Calculations with PBE in SIESTA give the mean nearest-neighbour distance, density and minimum direct gap of the 15 crystals of three elements shown in the table. The mean atomic mass column is derived from the formula of each crystal, not calculated.

```
crystal          structure  mean nearest-neighbour distance (Å)  density (g/cm³)  minimum direct gap (eV)  mean atomic mass (u)
TaAlO4               I-4m2                               1.9555              6.4                      2.5                 45.32
Mg2CdO3             I4/mmm                               2.1440              5.1                      2.2                 34.84
SrMg2P2              P-3m1                               2.7320              2.8                      2.1                 39.64
CsPbCl3   cubic perovskite                               3.0782              4.0                      2.1                 89.29
TaCu3Se4             P-43m                               2.4781              6.1                      2.0                 85.93
Na2PtO2               Immm                               2.1822              6.4                      1.9                 54.61
TiCu4S4              I-42m                               2.3318              4.4                      1.8                 47.81
Li3TaO4             I4/mmm                               2.0189              6.0                      1.6                 33.22
SnSiO4              P2_1/c                               1.8425              5.7                      1.4                 35.13
Nb2Hg2O7             Fd-3m                               2.0683              7.9                      1.2                 63.54
MgCd2Te3             I-4m2                               2.8505              4.9                      1.2                105.32
MgSiO3                  Cm                               1.7618              3.1                      1.1                 20.08
ScPtSb        half-Heusler                               2.7757              9.1                      0.9                120.60
GaIn3P4               Amm2                               2.5012              4.4                      0.4                 67.26
BNO2                  Pmm2                               1.4502              2.5                      0.3                 14.20
```

The largest minimum direct gap in the table belongs to TaAlO4, with 2.5 eV. The smallest belongs to BNO2, with 0.3 eV. Knowing the minimum direct gap of a crystal in this table says little about its mean nearest-neighbour distance. For the 3 entries that contain tantalum, the minimum direct gap averages 2.0 eV. For all other entries it averages 1.4 eV. The volumes from PBE are usually slightly above measured values, which makes the densities slightly too low.